For this entry we calculated the density and volume per atom of 12 crystals that contain oxygen, using PET-OMat-S as implemented in UPET. We list the mean atomic mass for reference only, since it comes from the formula and not from the calculations.

| crystal | density (g/cm³) | mean atomic mass (u) | volume per atom (Å³) |
|---|---|---|---|
| SrNbCrPbO6 (F-43m) | 6.88 | 54 | 12.938 |
| TlW3O9 (P6mm) | 7.83 | 69 | 14.683 |
| HfGeO4 (P-4m2) | 8.02 | 53 | 10.880 |
| TiZnO3 (cubic perovskite) | 4.70 | 32 | 11.382 |
| AgO (P4_2/mmc) | 6.83 | 62 | 15.059 |
| TiO (Pm-3m) | 4.71 | 32 | 11.252 |
| TaV3O8 (Cmmm) | 5.87 | 38 | 10.890 |
| Y2ScInO6 (R3) | 5.30 | 43 | 13.574 |
| Al2NiCu3O6 (C2/m) | 5.25 | 33 | 10.517 |
| BaSrZrHfO6 (P4mm) | 6.68 | 59 | 14.677 |
| MgCdMo2O8 (P2) | 5.20 | 38 | 12.142 |
| HfO2 (P2_1/c) | 9.98 | 70 | 11.672 |

No crystal in the table has a density above that of HfO2 (9.98 g/cm³) or below that of TiZnO3 (4.70 g/cm³). Crystals with a higher mean atomic mass tend to have a higher density as well, though this is a tendency and not a strict rule.

An exception to watch for is AgO. Its mean atomic mass of 62 u is above the 53 u of HfGeO4, and still its density (6.83 g/cm³) is lower than that of HfGeO4 (8.02 g/cm³). The lower density of AgO compared with HfGeO4, despite its heavier atoms, comes from the room they take up: 15.059 Å³ per atom against 10.880 Å³. Density is the mean atomic mass divided by the volume per atom, so nothing else is needed to explain it. The mean density is 8.23 g/cm³ among the 3 crystals that contain hafnium and 5.84 g/cm³ among the rest.